Fermi velocities of crystals of two elements

Below are the Fermi velocities of 10 crystals of two elements. They were calculated with Elk, using PBEsol. The geometries had been relaxed with a different method, PBE, prior to these calculations. The mean atomic mass required no calculation. It was determined from the formula of each crystal.

```
crystal	mean atomic mass (u)	mean Fermi velocity (×10⁵ m/s)
FePd (CsCl type)	81.13	2.159
ZnNi (P4/mmm)	62.04	6.938
AgF (rock salt)	63.43	2.041
ScSb (rock salt)	83.36	6.524
In2Au (antifluorite)	142.20	11.672
TiAl (WC type)	37.42	2.894
LiAl3 (Cu3Au type)	21.97	11.953
NiSi (zinc blende)	43.39	8.307
CrN (WC type)	33.00	3.342
SiC (Pmma)	20.05	7.517
```

In these results, mean atomic mass and Fermi velocity did not appear to be related in any clear way. At 11.953 ×10⁵ m/s, LiAl3 showed the highest Fermi velocity of the table. AgF showed the lowest Fermi velocity, at 2.041 ×10⁵ m/s.